The following table gives the minimum direct gap, volume per atom and density of 9 crystals of three elements. Every value in it was calculated with revTPSS in VASP.

<table>
<tr><th>crystal</th><th>minimum direct gap (eV)</th><th>volume per atom (Å³)</th><th>density (g/cm³)</th></tr>
<tr><td>AlAgTe2 (I-42d)</td><td>1.4</td><td>30.5</td><td>5.316</td></tr>
<tr><td>TlReS4 (I4_1/amd)</td><td>1.1</td><td>30.2</td><td>4.758</td></tr>
<tr><td>TiCoSb (half-Heusler)</td><td>1.8</td><td>16.4</td><td>7.700</td></tr>
<tr><td>WSnO5 (I4mm)</td><td>2.3</td><td>19.1</td><td>4.753</td></tr>
<tr><td>ZrHf3O8 (P-42m)</td><td>4.6</td><td>11.1</td><td>9.434</td></tr>
<tr><td>InBO3 (R-3c)</td><td>3.2</td><td>10.7</td><td>5.381</td></tr>
<tr><td>Cs2PtI6 (Fm-3m)</td><td>0.8</td><td>43.1</td><td>5.234</td></tr>
<tr><td>GaInO3 (R32)</td><td>1.7</td><td>11.4</td><td>6.783</td></tr>
<tr><td>AlBiO3 (R3m)</td><td>2.8</td><td>11.1</td><td>8.529</td></tr>
</table>

On the whole, crystals with a larger volume per atom have a lower density, though the rule is not strict. I would point to AlAgTe2 and WSnO5 as a case that goes against this. Although AlAgTe2 has the larger volume per atom (30.5 Å³, compared with 19.1 Å³), its density (5.316 g/cm³) is higher than that of WSnO5 (4.753 g/cm³). Why is AlAgTe2 the denser one despite its larger volume per atom? Its mean atomic mass of 98 u exceeds the 55 u of WSnO5, and that outweighs the extra volume. Of the crystals in the table, ZrHf3O8 has the highest density (9.434 g/cm³) and WSnO5 the lowest (4.753 g/cm³).